### Table of density and mean nearest-neighbour distance for elemental crystals

The following table gives density and mean nearest-neighbour distance for 11 elemental crystals. The values were obtained with MEAM, as implemented in LAMMPS.

```
crystal        density (g/cm³)  mean nearest-neighbour distance (Å)
Mg (R-3m)                1.741                                 3.19
Li (fcc)                 0.542                                 3.11
Ag (P6_3/mmc)           10.601                                 2.88
Pt (P6_3/mmc)           21.541                                 2.76
Mo (bcc)                10.229                                 2.73
Ir (P6_3/mmc)           22.538                                 2.71
Pd (I4/mmm)             12.045                                 2.69
Pt (bcc)                22.014                                 2.67
Pd (Cmcm)               11.463                                 2.64
Cr (bcc)                 7.221                                 2.50
Ni (I4/mmm)              8.845                                 2.44
```

Within this set, knowing the density of a crystal says little about its mean nearest-neighbour distance.